# Calculated maximum gap near the Fermi level and maximum atomic spin moment of point defects in crystals that contain caesium

The following table gives the calculated maximum gap near the Fermi level and maximum atomic spin moment of 7 point defects in crystals that contain caesium. The calculations were carried out with r2SCAN in the unnamed plane-wave code. Prior to these calculations, the structures had been relaxed with PBE.

\begin{tabular}{lrrrr}
\hline
crystal & crystal structure & defect & max. gap near the Fermi level (eV) & max. spin moment of an atom (μB) \\
\hline
CsCu2I3 & Cmcm & I vacancy (4-fold site), cell of 23 atoms & 1.900 & 0.06 \\
Cs2Rb2BrCl3 & Pmm2 & Cs vacancy (site 2 of 2), +0.8\% biaxial strain in the (100) plane, cell of 31 atoms & 5.312 & 0.13 \\
Cs3La3Si2I4 & Cc & Ca-doped, cell of 24 atoms & 0.609 & 0.18 \\
Cs2O & R-3m & Cs vacancy, cell of 35 atoms & 0.792 & 0.21 \\
CsCaCl3 & Cmmm & Lu-doped, −1.5\% biaxial strain in the (110) plane, cell of 30 atoms & 5.799 & 0.23 \\
CsKPdBr4 & Pmmm & Br vacancy, cell of 27 atoms & 1.665 & 0.61 \\
Cs3TeF & Pm-3m & As-doped, cell of 35 atoms & 1.393 & 0.75 \\
\hline
\end{tabular}

The largest maximum atomic spin moment in the table is found for As-doped Cs3TeF (0.75 μB), and the smallest maximum atomic spin moment for the I vacancy in CsCu2I3 (0.06 μB). For these crystals, knowledge of the maximum gap near the Fermi level gives no clear indication of the maximum atomic spin moment.